For 12 crystals of three elements, the table shows volume per atom, band gap on the k-point mesh and net spin moment per atom. These are results of PBE+U calculations run in VASP 6.6.1. Gaps under 0.1 eV are given as zero. Unlike the other columns, mean atomic mass follows from the formula alone.

| crystal | volume per atom (Å³) | mean atomic mass (u) | gap on the k-point mesh (eV) | net moment per atom (μB) |
|---|---|---|---|---|
| EuPd2Si (Pnma) | 19.12 | 98.22 | 0.0 | 1.8 |
| GdPt2Si (Pnma) | 18.07 | 143.87 | 0.0 | 1.8 |
| Gd3Ga4Cu8 (P6_3mc) | 16.66 | 83.93 | 0.0 | 1.5 |
| Sr2V3O9 (Cc) | 13.85 | 33.72 | 1.7 | 0.1 |
| Na2VO3 (Pnma) | 12.85 | 24.15 | 2.4 | 0.2 |
| NiBiO3 (P-1) | 12.26 | 63.13 | 0.7 | 0.0 |
| GdNi10Si2 (Immm) | 12.08 | 61.57 | 0.0 | 0.5 |
| LiMn2F6 (P321) | 11.91 | 25.64 | 0.4 | 1.0 |
| Mn7BiO12 (Cm) | 10.95 | 39.28 | 0.0 | 1.4 |
| Fe6NiO8 (P-1) | 10.56 | 34.78 | 1.4 | 0.0 |
| Co2CuO4 (Imma) | 10.00 | 35.06 | 0.0 | 0.2 |
| Li5VO4 (Pmn2_1) | 9.61 | 14.96 | 2.3 | 0.0 |

Among the crystals, the 7 that contain oxygen average 0.3 μB in net spin moment per atom. The others average 1.3 μB. Broadly, as the net spin moment per atom rises here, the band gap on the k-point mesh falls. One exception: Na2VO3 has a larger net spin moment per atom than NiBiO3, 0.2 μB against 0.0 μB, but a larger band gap on the k-point mesh, 2.4 eV against 0.7 eV.